## Band gap and electron affinity for films that contain titanium

This table collects calculated band gap and electron affinity for 13 films that contain titanium, obtained with HSE06 as implemented in VASP. The crystal structures were relaxed with r2SCAN before these calculations.

```
crystal         crystal structure    film  band gap (eV)  electron affinity (eV)
ThTi2O6(010)                 C2/m   7.6 Å          4.754                     2.7
HfTiSe4(010)               P2_1/m   7.7 Å          1.582                     4.9
TiRhAs(110)          half-Heusler   8.2 Å          0.634                     3.7
ZrTiO4(001)                  C2/m  14.4 Å          4.157                     3.1
TiSnS4(110)                  Imma   5.0 Å          1.834                     4.8
Sr2ZrTiO6(100)               I4/m   5.6 Å          5.057                     1.4
SrCaTi2O6(100)              I-42m   5.4 Å          4.755                     1.8
TiGeO4(010)                  Cmmm   9.6 Å          2.309                     6.2
TiO2(010)                    Pbcn  11.2 Å          4.137                     4.0
TiRuTe(110)          half-Heusler  10.7 Å          0.880                     3.5
Li2TiF6(001)             P4_2/mnm  18.1 Å          6.702                     3.3
HfTiS4(010)                  Cmmm  12.6 Å          0.561                     6.0
HfTiO4(010)              P2_12_12   5.1 Å          4.537                     3.2
```

In general, a larger electron affinity goes with a smaller band gap in this table, though not in every case. For TiGeO4(010) and TiRhAs(110), the tendency is reversed. Although TiGeO4(010) has the larger electron affinity (6.2 eV against 3.7 eV), its band gap of 2.309 eV is larger than that of TiRhAs(110), 0.634 eV. Averaged over the 3 crystals that contain hafnium, the electron affinity is 4.7 eV, compared with 3.5 eV for the rest. Among these crystals, the largest electron affinity belongs to TiGeO4(010), at 6.2 eV, and the smallest to Sr2ZrTiO6(100), at 1.4 eV.